Table of Poisson's ratio, Debye temperature and elastic constant C11 for crystals of space group Fm-3m

Here you find 16 crystals of space group Fm-3m with their Poisson's ratio, Debye temperature and elastic constant C11, each calculated with PET-OMat-S in UPET.

| crystal | Poisson's ratio | elastic Debye temperature (K) | C11 (GPa) |
|---|---|---|---|
| Rb2WCl6 | 0.312 | 128.76 | 15.86 |
| Cs2AlAgBr6 | 0.378 | 120.16 | 25.25 |
| Rb2KAsF6 | 0.337 | 230.55 | 67.39 |
| InCu6Sn | 0.364 | 259.65 | 125.74 |
| HfZn3 | 0.400 | 194.41 | 130.80 |
| CaMnF6 | 0.307 | 417.03 | 153.95 |
| Au7Pt | 0.449 | 120.75 | 160.61 |
| GaCu7 | 0.348 | 329.73 | 164.79 |
| Au7W | 0.445 | 126.04 | 168.06 |
| Cu7Pd | 0.343 | 335.01 | 177.88 |
| AlPd7 | 0.381 | 269.56 | 187.87 |
| Al2SnPbO6 | 0.280 | 488.27 | 226.77 |
| Ba2LaNbO6 | 0.338 | 353.62 | 231.63 |
| Zn2Ni6C | 0.312 | 454.33 | 258.57 |
| CoNi7 | 0.290 | 487.83 | 272.51 |
| Ta8Si7C | 0.366 | 286.09 | 312.19 |

The elastic constant C11 is highest for Ta8Si7C, at 312.19 GPa, and lowest for Rb2WCl6, at 15.86 GPa. In general, a higher Debye temperature goes with a higher elastic constant C11 in this table. CaMnF6 and AlPd7 go against the tendency. The Debye temperature of CaMnF6 is higher (417.03 K, compared with 269.56 K), and still its elastic constant C11 is lower: 153.95 GPa compared with 187.87 GPa.